So what we're looking at is mean nearest-neighbour distance and density of states near the Fermi level for 10 films that contain titanium, all calculated with PBEsol in the unnamed plane-wave code.

\begin{tabular}{lrrrr}
\hline
crystal & crystal structure & film & mean nearest-neighbour distance (Å) & DOS within 0.2 eV of the Fermi level (states/eV per atom) \\
\hline
Ti3MoSi2C6(100) & C2 & 9.7 Å & 1.8964 & 0.278 \\
TiMoN2(10-10) & P-3m1 & 12.3 Å & 2.0389 & 0.376 \\
Ti9Se2O7(10-11) & – & 7 Å, Se at the surface & 2.0242 & 0.702 \\
TiO(10-11) & P-62m & 9.5 Å & 1.9642 & 0.456 \\
Ti3Cr2N5(100) & C2/m & 17.0 Å & 1.9726 & 0.368 \\
TiAl(010) & C2/m & 4.4 Å & 2.6401 & 0.930 \\
TiCo3(111) & Cu3Au type & 10.2 Å & 2.4665 & 1.181 \\
TiSi(010) & Pnma & 7.2 Å & 2.4354 & 0.691 \\
TiAlO3(11-20) & R3c & 5.0 Å & 1.8437 & 0.285 \\
Ti2VSi3(010) & – & 12 Å, V at the surface & 2.6218 & 0.810 \\
\hline
\end{tabular}

The density of states near the Fermi level spans from 0.278 states/eV per atom for Ti3MoSi2C6(100) up to 1.181 states/eV per atom for TiCo3(111). Now compare mean nearest-neighbour distance with density of states near the Fermi level: crystals with a larger mean nearest-neighbour distance mostly have a higher density of states near the Fermi level too. Not every crystal fits, though. Ti3MoSi2C6(100) has a mean nearest-neighbour distance of 1.8964 Å against 1.8437 Å for TiAlO3(11-20), but its density of states near the Fermi level, at 0.278 states/eV per atom, is lower than the 0.285 states/eV per atom of TiAlO3(11-20). So two crystals can match in mean nearest-neighbour distance and still differ in density of states near the Fermi level: TiCo3(111) and TiSi(010) have 2.4665 Å and 2.4354 Å, but 1.181 states/eV per atom and 0.691 states/eV per atom.